**Crystals that contain boron: density and mean nearest-neighbour distance**

The density and mean nearest-neighbour distance shown here were obtained from PET-MAD-S 1.6 calculations in UPET 0.3.1 for 10 crystals that contain boron.

\begin{tabular}{lrr}
\hline
crystal & density (g/cm³) & mean nearest-neighbour distance (Å) \\
\hline
ThReB4 (Cmmm) & 11.7 & 2.01 \\
ScAlB2N4 (P3m1) & 3.4 & 1.67 \\
LaPd3B (Pm-3m) & 9.2 & 2.37 \\
BP (rock salt) & 3.6 & 2.13 \\
Ga4B2Sb3P3 (P1) & 5.2 & 2.22 \\
B4SbAs3 (Cm) & 5.5 & 2.09 \\
LuB6 (Pm-3m) & 6.0 & 1.81 \\
Al2GaBN4 (Pm) & 4.2 & 1.74 \\
In3BN4 (P-43m) & 6.9 & 1.83 \\
Al3BSb4 (P-4m2) & 4.5 & 2.56 \\
\hline
\end{tabular}

The mean nearest-neighbour distance ranged from 1.67 Å for ScAlB2N4 to 2.56 Å for Al3BSb4. Sorting the crystals by density did not bring them into any recognisable order of mean nearest-neighbour distance.